This memo covers 7 crystals of space group P-6m2 that contain oxygen. Their degree of spin polarisation near the Fermi level and lattice parameter a were calculated with VASP using PBE+D3(BJ), and the results are tabulated below.

| crystal | degree of spin polarisation (%) | a (Å) |
|---|---|---|
| VGaSe2O2 | 45.5 | 2.79 |
| VAlSe2O2 | 32.5 | 2.77 |
| VSbO4 | 29.7 | 2.95 |
| VBiSe2O2 | 25.7 | 2.95 |
| RuWO4 | 27.0 | 2.86 |
| VWO4 | 61.2 | 2.79 |
| ScVSe2O2 | 25.9 | 2.92 |

On the whole, crystals with a larger lattice parameter a have a lower degree of spin polarisation near the Fermi level. VSbO4 and ScVSe2O2 are an exception: the lattice parameter a of VSbO4 is larger (2.95 Å against 2.92 Å), but its degree of spin polarisation near the Fermi level of 29.7 % is higher than that of ScVSe2O2 (25.9 %). The calculations do not indicate which of these crystals can be made. Some have so far been described only on paper.